# Calculated density, longitudinal speed of sound and transverse speed of sound for crystals of space group C2

The following table gives the density, longitudinal speed of sound and transverse speed of sound for 11 crystals of space group C2. The values are results of PBEsol calculations run in the unnamed code.

| crystal | density (g/cm³) | longitudinal speed of sound (km/s) | transverse speed of sound (km/s) |
|---|---|---|---|
| CaMg5N4 | 2.80 | 8.2 | 4.8 |
| HfTiSi3Ge | 6.98 | 6.3 | 3.9 |
| Zn3SiGe2P6 | 3.98 | 6.3 | 3.6 |
| Ga3In2As5 | 5.47 | 4.4 | 2.5 |
| Si6GeSnO16 | 2.79 | 4.3 | 3.2 |
| Zn2Cd4Te3S3 | 5.42 | 3.8 | 1.8 |
| Ag5Sn | 10.36 | 3.7 | 1.6 |
| AlPSe2S2 | 3.26 | 3.6 | 2.1 |
| ZnAu2SiSe2S2 | 6.81 | 3.4 | 1.7 |
| Ti2SnO6 | 3.05 | 2.4 | 1.7 |
| Zr2SnO6 | 3.09 | 2.1 | 1.6 |

For the crystals considered here, the transverse speed of sound and the density vary largely independently of each other. For the rest of the table the mean density is 5.63 g/cm³, whereas for the 3 crystals that contain oxygen it is 2.98 g/cm³.